Here we look at 11 films that contain oxygen. Their density of states near the Fermi level and work function were calculated in SIESTA 5.4.2 with LDA, and the table below shows the results. The crystal structures used here had been relaxed beforehand with r2SCAN.

| crystal | crystal structure | film | DOS within 0.2 eV of the Fermi level (states/eV per atom) | work function (eV) |
|---|---|---|---|---|
| Ti4CO(110) | I4_1md | 4.9 Å | 1.38 | 2.835 |
| Ti6NO(10-10) | P-31c | 8.9 Å | 0.91 | 2.740 |
| Ba2IrO4(100) | I4/mmm | 8.0 Å | 0.85 | 3.058 |
| Ba2Cu3O5(100) | Cmmm | 7.9 Å | 0.80 | 4.035 |
| IrO2(110) | I4_1/amd | 6.8 Å | 0.71 | 5.915 |
| HfWO4(010) | Cmmm | 6.9 Å | 0.67 | 3.681 |
| Ti2AlO5(001) | Cmcm | 4.8 Å | 0.62 | 3.563 |
| NbWO4(100) | Cmmm | 3.5 Å | 0.59 | 6.083 |
| IrRuO4(010) | Cmmm | 12.6 Å | 0.55 | 6.076 |
| AlWO4(010) | P2_1/c | 9.0 Å | 0.42 | 4.856 |
| HfNbO4(100) | P-42_1m | 4.8 Å | 0.42 | 3.925 |

There is a general tendency in the table for the work function to decrease as the density of states near the Fermi level increases. Contrary to this tendency, Ba2Cu3O5(100) has a higher density of states near the Fermi level than Ti2AlO5(001) (0.80 states/eV per atom against 0.62 states/eV per atom), while its work function is larger (4.035 eV against 3.563 eV).